This table brings together 6 crystals of space group Cc that contain oxygen and reports their minimum optical phonon frequency and lattice parameter c, which we compute with LDA in VASP 6.6.1.

\begin{tabular}{lrr}
\hline
crystal & min. optical phonon at Γ (cm⁻¹) & c (Å) \\
\hline
Li2TeO3 & 68 & 6.1190 \\
Li2SeO3 & 83 & 5.9726 \\
Li2SO3 & 106 & 5.6996 \\
HfSiN2O & 108 & 5.3088 \\
ZrSiN2O & 117 & 5.3174 \\
TiSiN2O & 141 & 5.0592 \\
\hline
\end{tabular}

A higher minimum optical phonon frequency usually goes with a smaller lattice parameter c, although the trend is not strict. One exception involves ZrSiN2O and HfSiN2O. Although ZrSiN2O has the higher minimum optical phonon frequency, with 117 cm⁻¹ against 108 cm⁻¹, its lattice parameter c of 5.3174 Å is larger than that of HfSiN2O, 5.3088 Å.